**Minimum direct gaps in a set of crystals that contain oxygen**

The minimum direct gaps shown for the following 9 crystals that contain oxygen were obtained by calculation, with WC as the method and FLEUR as the code. Structural relaxation was done beforehand, with PBEsol. Mean atomic masses are derived from the formulas and are not outputs of the calculations.

| crystal | mean atomic mass (u) | minimum direct gap (eV) |
|---|---|---|
| GaInO3 (R32) | 47 | 1.833 |
| Na2O (antifluorite) | 21 | 1.986 |
| SrTiO3 (cubic perovskite) | 37 | 2.187 |
| HfTiO4 (Cmmm) | 48 | 2.249 |
| HfSnO4 (R-3m) | 60 | 2.772 |
| Sr2TiSnO6 (I4/m) | 44 | 3.097 |
| SrO (P4/nmm) | 52 | 3.216 |
| HfO2 (fluorite) | 70 | 3.718 |
| LuYO3 (R3c) | 62 | 4.226 |

Among these crystals, LuYO3 has the largest minimum direct gap (4.226 eV) and GaInO3 the smallest (1.833 eV). As a rule, the mean atomic mass is higher where the minimum direct gap is larger, though the trend is not strict. The trend does not hold for SrTiO3 and GaInO3. Although SrTiO3 has a larger minimum direct gap (2.187 eV versus 1.833 eV), its mean atomic mass is lower, at 37 u compared with 47 u.